## Results for zirconium vacancies: maximum shift of a host atom and density of states near the Fermi level

Below are 13 zirconium vacancies with their maximum shift of a host atom and density of states near the Fermi level, each calculated with PBEsol using Quantum ESPRESSO.

```
crystal   crystal structure                        defect  max. shift of a host atom (Å)  DOS within 0.4 eV of the Fermi level (states/eV per atom)
Zr2Al4C5               R-3m  Zr vacancy, cell of 32 atoms                          0.138                                                        0.3
ZrHfC2                 Pmmn  Zr vacancy, cell of 31 atoms                          0.097                                                        0.3
ZrTiNbN3               Imm2  Zr vacancy, cell of 29 atoms                          0.175                                                        0.4
ZrHfN2                P-6m2  Zr vacancy, cell of 35 atoms                          0.094                                                        0.3
ZrHf9                 P-6m2  Zr vacancy, cell of 39 atoms                          0.126                                                        0.9
ZrTiC2                 R-3m  Zr vacancy, cell of 27 atoms                          0.072                                                        0.3
Zr2HfN3              I4/mmm  Zr vacancy, cell of 29 atoms                          0.119                                                        0.2
Zr2AlC             P6_3/mmc  Zr vacancy, cell of 31 atoms                          0.154                                                        0.5
ZrC               rock salt  Zr vacancy, cell of 53 atoms                          0.101                                                        0.2
Zr                      hcp  Zr vacancy, cell of 35 atoms                          0.041                                                        1.1
ZrMo2           cubic Laves  Zr vacancy, cell of 23 atoms                          0.028                                                        0.8
ZrNbC2                 R-3m  Zr vacancy, cell of 27 atoms                          0.080                                                        0.3
Zr3N2                  R-3c  Zr vacancy, cell of 29 atoms                          0.193                                                        0.5
```

Knowing the maximum shift of a host atom of a crystal here says little about its density of states near the Fermi level. A mean maximum shift of a host atom of 0.145 Å holds for the 4 crystals that contain nitrogen, against 0.093 Å for the rest.